Films that contain hafnium: surface energy and mean nearest-neighbour distance

For 10 films that contain hafnium we calculated the surface energy and mean nearest-neighbour distance with PET-OMat-S, using UPET, and the results are collected in the following table.

| crystal | crystal structure | film | surface energy (J/m²) | mean nearest-neighbour distance (Å) |
|---|---|---|---|---|
| Hf2W2N5(010) | C2/m | 6.4 Å | 1.1 | 2.062 |
| SrHf5(110) | P2/m | 5.6 Å | 0.9 | 2.913 |
| HfVO4(001) | P2_1/c | 10.2 Å | 1.1 | 1.896 |
| ZrHfC2(11-20) | R-3m | 4.9 Å | 3.3 | 2.249 |
| HfTiSi2(110) | Pmc2_1 | 9.0 Å | 2.0 | 2.510 |
| HfTiMo2Si4(100) | C2/m | 12.5 Å | 2.0 | 2.492 |
| ScHfCo2(110) | Heusler | 6.7 Å | 1.7 | 2.626 |
| Hf3TiN2(010) | Amm2 | 11.2 Å | 2.0 | 2.151 |
| HfP(11-20) | P6_3/mmc | 3.6 Å | 1.3 | 2.533 |
| HfNb2CN2(010) | Imm2 | 8.8 Å | 1.2 | 2.158 |

Of the crystals in the table, SrHf5(110) has the largest mean nearest-neighbour distance, at 2.913 Å, and HfVO4(001) has the smallest mean nearest-neighbour distance, at 1.896 Å. We see no clear link between the surface energy and the mean nearest-neighbour distance among these crystals.